This section reports shear modulus and volume per atom of 9 crystals that contain gallium, computed with PBE in the unnamed code.

```
crystal,shear modulus (GPa),volume per atom (Å³)
Ti6GaPb (P-6m2),20.7,17.6
AlGa2Sb2As (P3m1),30.5,27.9
GaIn2B3P3N3 (P31m),84.8,13.4
AlGa2InSbAs3 (Cm),32.4,26.6
AlGaTeO6 (P-42_1m),110.7,10.4
Al3GaB2N6 (Cm),126.8,9.1
SrZrGa2Ag2 (Imm2),31.4,22.2
Al2Ga2As3P (Fmm2),42.3,22.9
LuGaO3 (R3c),63.6,11.7
```

In general, the volume per atom is smaller where the shear modulus is higher. The relation is a tendency, not a rule. AlGa2InSbAs3 and Ti6GaPb do not follow this tendency. AlGa2InSbAs3 has the higher shear modulus (32.4 GPa against 20.7 GPa), but its volume per atom (26.6 Å³) is larger than that of Ti6GaPb (17.6 Å³). AlGa2Sb2As has the largest volume per atom in this set (27.9 Å³). The smallest value is that of Al3GaB2N6 (9.1 Å³). A mean volume per atom of 25.8 Å³ is found for the 3 crystals that contain arsenic, and one of 14.1 Å³ for the rest.

The calculated densities are expected to be slightly low, since PBE usually gives slightly larger volumes than measured.